### Data set on point defects in crystals that contain vanadium: density of states near the Fermi level and change in volume per atom

Listed below are 7 point defects in crystals that contain vanadium and their density of states near the Fermi level and change in volume per atom, each computed in the unnamed code with r2SCAN+D3(BJ).

```
crystal,crystal structure,defect,DOS within 0.4 eV of the Fermi level (states/eV per atom),change in volume (%)
V,bcc,12.5% Ti,1.6,3.1
V3Pd,Pm-3n,16.7% Mo,1.2,2.4
V2Se,P4/nmm,"I-doped, cell of 24 atoms",0.8,3.8
VSe2,CdI2 type,"P-doped, cell of 27 atoms",0.5,-1.5
VMo3Te8,Pm,"Br-doped, cell of 24 atoms",0.3,0.4
VPt3S8,P-3m1,"Rh-doped, cell of 36 atoms",0.3,-2.9
VO2,P4_2/mnm,"S-doped, cell of 24 atoms",0.2,12.1
```

The smallest change in volume per atom was calculated for Rh-doped VPt3S8, -2.9 %, whereas S-doped VO2 reaches the largest change in volume per atom in the set, 12.1 %. For the crystals listed here, the density of states near the Fermi level and the change in volume per atom appear to be unrelated.